Crystals that contain tellurium: density and mean nearest-neighbour distance

What follows is a table of density and mean nearest-neighbour distance for 19 crystals that contain tellurium, computed with PBEsol in GPAW. I should add that the mean atomic mass was not calculated in the runs. You get it from the formula alone.

| crystal | density (g/cm³) | mean nearest-neighbour distance (Å) | mean atomic mass (u) |
|---|---|---|---|
| AgTe3 (Im-3m) | 7.524 | 3.003 | 122.67 |
| CaMn2Te3 (P-3m1) | 5.800 | 2.893 | 88.79 |
| InSb3Te4Se2 (Cm) | 6.475 | 2.872 | 114.84 |
| AuSbTe2 (R3m) | 9.060 | 2.870 | 143.48 |
| Sc4Te (P-42_1c) | 4.279 | 2.864 | 61.48 |
| Hg4TeSe3 (Cmmm) | 10.100 | 2.857 | 145.86 |
| HgGeTeS (P4/mmm) | 7.600 | 2.833 | 108.22 |
| MnZnTe2 (P-3m1) | 6.903 | 2.819 | 93.88 |
| Cs2TeCl6 (Fm-3m) | 3.574 | 2.793 | 67.35 |
| Ge4Te2SeS (P2/m) | 5.982 | 2.784 | 82.09 |
| Zn3Pb3Te5Se (P3m1) | 6.303 | 2.756 | 127.89 |
| MnCdTe2 (P3m1) | 5.475 | 2.720 | 105.64 |
| Cd4Te3Se (I-42m) | 5.856 | 2.705 | 113.93 |
| NaLiGa2Te4 (P-42c) | 4.503 | 2.689 | 84.97 |
| SbTeSe (C2/m) | 5.822 | 2.663 | 109.44 |
| MnCdTeSe (R3m) | 5.383 | 2.618 | 93.48 |
| Pt4TeSe7 (Cm) | 9.914 | 2.529 | 121.73 |
| TeSe5 (P1) | 5.755 | 2.488 | 87.08 |
| Al2TeC (R3m) | 4.237 | 2.144 | 48.39 |

The density ranges from 3.574 g/cm³ for Cs2TeCl6 up to 10.100 g/cm³ for Hg4TeSe3. As a rough guide, the crystals whose density is higher are mostly also the ones whose mean atomic mass is higher.

Compare Ge4Te2SeS with MnCdTe2: the density is 5.982 g/cm³ for Ge4Te2SeS and 5.475 g/cm³ for MnCdTe2, so Ge4Te2SeS has the higher density. Even so, its mean atomic mass of 82.09 u is lower than the 105.64 u of MnCdTe2. You might expect the crystal with heavier atoms to be denser, but MnCdTe2 is the less dense one. Its atoms occupy 32.04 Å³ each, compared with 22.79 Å³ in Ge4Te2SeS. As density is mean atomic mass divided by volume per atom, the larger volume is what tips the balance.

Keep in mind that calculations like these don't tell us whether all of these crystals can actually be made. Some of them exist only on paper.